# Band gap and effective electron mass for a set of crystals of 5 elements

For each of 11 crystals of 5 elements, the table lists the band gap and effective electron mass. These are computed values, obtained with LAK as implemented in VASP. All structures come from a preceding relaxation carried out with r2SCAN.

| crystal | band gap (eV) | electron mass (mₑ) |
|---|---|---|
| Cs3KP2O6F2 (Pmn2_1) | 5.21 | 0.46 |
| Mg3Sc2Al3InO12 (Cm) | 4.64 | 0.44 |
| GeP2H5CI3 (Amm2) | 1.33 | 0.41 |
| BaCaGe2H4O8 (I-4) | 4.90 | 0.41 |
| BaSrHfSnO6 (P4/n) | 5.21 | 0.39 |
| ZrSi2Ge4SnO16 (Cm) | 3.17 | 0.36 |
| Cd3HgPb2Te4Se2 (Cm) | 1.26 | 0.29 |
| CdHgPbTe2Se (Cm) | 0.98 | 0.27 |
| CdHg3Pb2Te4Se2 (Cm) | 0.92 | 0.25 |
| Al2In2SbAs2P (Pm) | 0.88 | 0.16 |
| MgCd4HgSe4S2 (Cm) | 1.44 | 0.15 |

The largest effective electron mass in the table belongs to Cs3KP2O6F2, at 0.46 mₑ. The smallest belongs to MgCd4HgSe4S2, at 0.15 mₑ. Crystals with a larger band gap mostly have a larger effective electron mass as well. Compare MgCd4HgSe4S2 with CdHgPbTe2Se. The band gap of MgCd4HgSe4S2 is larger (1.44 eV against 0.98 eV), while its effective electron mass is smaller (0.15 mₑ against 0.27 mₑ), contrary to the tendency. If we separate the 5 crystals that contain oxygen from the rest, their mean effective electron mass is 0.41 mₑ, against 0.26 mₑ for the rest.